Table of minimum direct gap and surface energy: films that contain oxygen

We calculated minimum direct gap and surface energy for 10 films that contain oxygen with r2SCAN, running VASP 6.6.1. The values follow.

```
crystal         crystal structure    film  minimum direct gap (eV)  surface energy (J/m²)
SnSiO4(010)                  Cmmm  16.1 Å                    2.245                  1.471
Cs2O(11-20)                  R-3m   8.2 Å                    1.108                  0.217
LiNbO2(11-20)            P6_3/mmc   7.2 Å                    0.552                  2.408
Y2O3(010)                    Pccn  18.2 Å                    2.438                  0.755
ZrO2(100)                P4_2/nmc   5.4 Å                    3.042                  1.871
Sr2HfSiO6(110)              Fm-3m   8.2 Å                    1.585                  2.644
SiGeO4(001)                    C2   6.3 Å                    3.583                  1.393
Ba2PdO3(001)                 Immm   6.6 Å                    0.709                  0.517
MgZnO2(001)              I4_1/amd  10.6 Å                    3.493                  0.943
PbSO3(010)                 P2_1/m   5.4 Å                    3.834                  0.351
```

In these data, surface energy does not follow minimum direct gap in any clear way. For the 3 crystals that contain silicon, the surface energy averages 1.836 J/m². The remaining crystals average 1.009 J/m². The surface energy is highest for Sr2HfSiO6(110) and lowest for Cs2O(11-20).